The following table collects lattice parameter a, formation energy and minimum optical phonon frequency for 12 crystals of space group Pmm2 that contain antimony. These are calculated values, obtained with SevenNet-0 using SevenNet.

\begin{tabular}{lrrr}
\hline
crystal & a (Å) & formation energy (eV/atom) & min. optical phonon at Γ (cm⁻¹) \\
\hline
Sr2NbSbO6 & 4.10 & -2.394 & -93.73 \\
BaPd2BiSb & 4.87 & -0.740 & -35.09 \\
Lu2Ga2SbAsP2 & 3.99 & -0.505 & 11.86 \\
La2Ga2SbAsP2 & 4.00 & -0.503 & -47.33 \\
AlGaSbP & 4.11 & -0.294 & 82.43 \\
AlGaSbAs & 4.24 & -0.283 & 78.40 \\
AlGa3Sb2P2 & 4.06 & -0.260 & 46.92 \\
AlGa3Sb2As2 & 4.19 & -0.253 & 48.53 \\
GaInSbAs & 4.31 & -0.189 & 64.61 \\
GaInSbP & 4.13 & -0.165 & 63.21 \\
AlGa2InSb4 & 4.47 & -0.141 & 40.61 \\
Al3BSb2As2 & 3.93 & -0.085 & 57.75 \\
\hline
\end{tabular}

For these crystals the lattice parameter a does not follow the minimum optical phonon frequency in any clear way. The lattice parameter a ranges from 3.93 Å for Al3BSb2As2 to 4.87 Å for BaPd2BiSb.

In the table of phonon frequencies, a negative value stands for an imaginary frequency. An imaginary frequency means that the structure is not stable in this form.